# Computed formation energy and transverse speed of sound for crystals of space group C2

The following table summarizes the formation energy and transverse speed of sound of 9 crystals of space group C2, as calculated with SevenNet 0.13.0 at the SevenNet-l3i5+D3(BJ) level.

```json
[
  {"crystal": "AuAsP2S7", "formation energy (eV/atom)": -0.17, "transverse speed of sound (km/s)": 1.69},
  {"crystal": "In2Cu2Se3S", "formation energy (eV/atom)": -0.42, "transverse speed of sound (km/s)": 1.79},
  {"crystal": "ZnCu2SnSeS3", "formation energy (eV/atom)": -0.48, "transverse speed of sound (km/s)": 2.04},
  {"crystal": "Li2Ga2SeS3", "formation energy (eV/atom)": -1.08, "transverse speed of sound (km/s)": 2.36},
  {"crystal": "Ge2SnO6", "formation energy (eV/atom)": -1.57, "transverse speed of sound (km/s)": 1.82},
  {"crystal": "SnSiO4", "formation energy (eV/atom)": -2.04, "transverse speed of sound (km/s)": 1.88},
  {"crystal": "TiGe2O6", "formation energy (eV/atom)": -2.08, "transverse speed of sound (km/s)": 2.12},
  {"crystal": "Si2SnO6", "formation energy (eV/atom)": -2.33, "transverse speed of sound (km/s)": 2.53},
  {"crystal": "Sc2TaNbGe4O16", "formation energy (eV/atom)": -2.39, "transverse speed of sound (km/s)": 3.44}
]
```

The transverse speed of sound ranges from 1.69 km/s for AuAsP2S7 to 3.44 km/s for Sc2TaNbGe4O16. A higher formation energy is generally accompanied by a lower transverse speed of sound, although the trend is not strict. An exception is found for ZnCu2SnSeS3 and Ge2SnO6. The formation energy of ZnCu2SnSeS3 is higher (-0.48 eV/atom against -1.57 eV/atom), yet its transverse speed of sound is higher (2.04 km/s against 1.82 km/s).